## Summary: density, elastic constant C13 and mean nearest-neighbour distance of crystals that contain nitrogen

For 10 crystals that contain nitrogen I computed the density, elastic constant C13 and mean nearest-neighbour distance with PET-OMAD-S in UPET. The table gives the results.

```json
[
  {"crystal": "ZrN (WC type)", "density (g/cm³)": 7.25, "C13 (GPa)": 116.8, "mean nearest-neighbour distance (Å)": 2.302},
  {"crystal": "Ga3As2N (P3m1)", "density (g/cm³)": 5.52, "C13 (GPa)": 47.0, "mean nearest-neighbour distance (Å)": 2.202},
  {"crystal": "HfMo2N3 (P-3m1)", "density (g/cm³)": 11.01, "C13 (GPa)": 270.4, "mean nearest-neighbour distance (Å)": 2.167},
  {"crystal": "LaAl2N3 (P-3m1)", "density (g/cm³)": 5.91, "C13 (GPa)": 124.7, "mean nearest-neighbour distance (Å)": 2.161},
  {"crystal": "Al2AsN (P-4m2)", "density (g/cm³)": 3.78, "C13 (GPa)": 89.2, "mean nearest-neighbour distance (Å)": 2.089},
  {"crystal": "Y3Ga2InN6 (P3m1)", "density (g/cm³)": 5.47, "C13 (GPa)": 103.7, "mean nearest-neighbour distance (Å)": 2.086},
  {"crystal": "TaNbN2 (P321)", "density (g/cm³)": 11.12, "C13 (GPa)": 151.6, "mean nearest-neighbour distance (Å)": 2.080},
  {"crystal": "V6SbN2 (P312)", "density (g/cm³)": 6.45, "C13 (GPa)": 151.7, "mean nearest-neighbour distance (Å)": 2.062},
  {"crystal": "AlW2N3 (P3m1)", "density (g/cm³)": 10.78, "C13 (GPa)": 198.0, "mean nearest-neighbour distance (Å)": 1.915},
  {"crystal": "Ge3N4 (P31c)", "density (g/cm³)": 5.22, "C13 (GPa)": 101.4, "mean nearest-neighbour distance (Å)": 1.834}
]
```

In general, where the density is higher, the elastic constant C13 tends to be higher too. An exception to this tendency: Ga3As2N has a density of 5.52 g/cm³, above the 5.22 g/cm³ of Ge3N4, but its elastic constant C13 (47.0 GPa) is lower than that of Ge3N4 (101.4 GPa). HfMo2N3 has the highest elastic constant C13 in the table (270.4 GPa), and Ga3As2N has the lowest elastic constant C13 (47.0 GPa).